# Crystals of three elements: volume per atom and Young's modulus

Please find below the volume per atom and Young's modulus of 15 crystals of three elements, which I calculated with PET-OMAD-S in UPET.

```
crystal   structure  volume per atom (Å³)  Young's modulus (GPa)
Sr4Se3S       Pm-3m                 28.97                   71.5
Sc2GeTe4       Cccm                 28.04                   72.3
GePbSe2      P4/mmm                 25.35                   66.2
Na2LiPb       F-43m                 24.79                   18.3
InCuTe2        C2/m                 23.91                   65.7
Ga4BAs5         R3m                 20.81                  105.9
YVAl6          Cmmm                 16.65                  154.1
Li2CuS2         I-4                 16.13                   48.4
NbW2Mo         Imm2                 16.01                  246.8
LiTiAg2     Heusler                 15.82                   75.1
ScAlRh2      P4/mmm                 14.54                  201.7
PtW2Si3          Cm                 14.01                  196.7
Al4RhIr3      Im-3m                 13.29                  284.0
ZrSi7C8          Pm                 11.05                  294.0
Ta5WC6         Cmmm                 10.83                  392.3
```

There is a general tendency for the Young's modulus to be lower where the volume per atom is larger. This does not hold for Sc2GeTe4 and Li2CuS2. The volume per atom of Sc2GeTe4 is larger, at 28.04 Å³ against 16.13 Å³, but its Young's modulus is higher, at 72.3 GPa against 48.4 GPa. In the table, Ta5WC6 has the highest Young's modulus and Na2LiPb the lowest Young's modulus, with values of 392.3 GPa and 18.3 GPa respectively. Although the volume per atom of NbW2Mo and that of LiTiAg2 are almost equal, at 16.01 Å³ and 15.82 Å³, their Young's modulus differs clearly: 246.8 GPa against 75.1 GPa.